The table below lists the elastic constant C44 and shear modulus of 11 crystals that contain manganese, as calculated with PET-OMat-S in UPET. Calculations of this type do not indicate whether each of these crystals can be synthesised. Some are known only on paper.

```
crystal,structure,C44 (GPa),shear modulus (GPa)
MnFeCoNi9,P4mm,131.13,93
MnFeP,P-62m,113.41,100
MnNi5Pd6,P4/mmm,104.79,74
MnZnBe4,F-43m,100.75,87
MnCoNi3Pd3,P-4m2,94.99,69
MnFe2PdPt2,P4/mmm,89.65,70
Mn2Ni,I4/mmm,88.80,58
Mn3CrGe4,R3,85.27,85
MnZn2Au,P4/mmm,52.35,38
ScNbMnCo,P4mm,41.54,60
CaLi3MnAs3,R-3,27.91,21
```

Crystals with a higher shear modulus tend to have a higher elastic constant C44 as well, although the relation is not strict. Mn3CrGe4 and MnCoNi3Pd3 form an exception: the higher shear modulus belongs to Mn3CrGe4 (85 GPa, compared with 69 GPa), whereas its elastic constant C44 (85.27 GPa) is lower than that of MnCoNi3Pd3 (94.99 GPa). For the 3 entries that contain iron, the mean shear modulus amounts to 88 GPa, as against 62 GPa for the remainder. Among all entries, the shear modulus is highest for MnFeP, with 100 GPa, and lowest for CaLi3MnAs3, with 21 GPa.